### Minimum direct gap and ionisation energy of films that contain oxygen

The rows hold 8 films that contain oxygen. Their minimum direct gap and ionisation energy are calculated values, obtained with HSEsol in VASP 6.6.1. All crystal structures had been relaxed with PBEsol before these calculations.

\begin{tabular}{lrrrr}
\hline
crystal & crystal structure & film & minimum direct gap (eV) & ionisation energy (eV) \\
\hline
TiO2(10-11) & P6\_222 & 7.8 Å & 5.16 & 9.03 \\
Al2O3(0001) & R-3c & 8.7 Å & 6.52 & 7.99 \\
HfTiO4(010) & P2\_12\_12 & 5.1 Å & 4.59 & 7.87 \\
Zn3CdO4(11-20) & P3m1 & 6.6 Å & 2.57 & 7.09 \\
HfGeO4(001) & P2/c & 4.9 Å & 4.28 & 6.95 \\
Lu2O3(10-11) & P-3m1 & 8.1 Å & 4.82 & 6.65 \\
ScInCu2O4(010) & C2/m & 8.1 Å & 1.96 & 5.18 \\
Li9CuO5(311) & – & 14 Å, Cu at the surface & 3.49 & 4.14 \\
\hline
\end{tabular}

Ionisation energy and minimum direct gap go together, as a rule. A higher ionisation energy mostly comes with a larger minimum direct gap. One exception is Zn3CdO4(11-20). Its ionisation energy is higher than that of Lu2O3(10-11), 7.09 eV against 6.65 eV. Yet its minimum direct gap is smaller, 2.57 eV against 4.82 eV. The ionisation energy of Al2O3(0001) is 7.99 eV, that of HfTiO4(010) is 7.87 eV, nearly the same. The minimum direct gap is 6.52 eV for Al2O3(0001) but 4.59 eV for HfTiO4(010).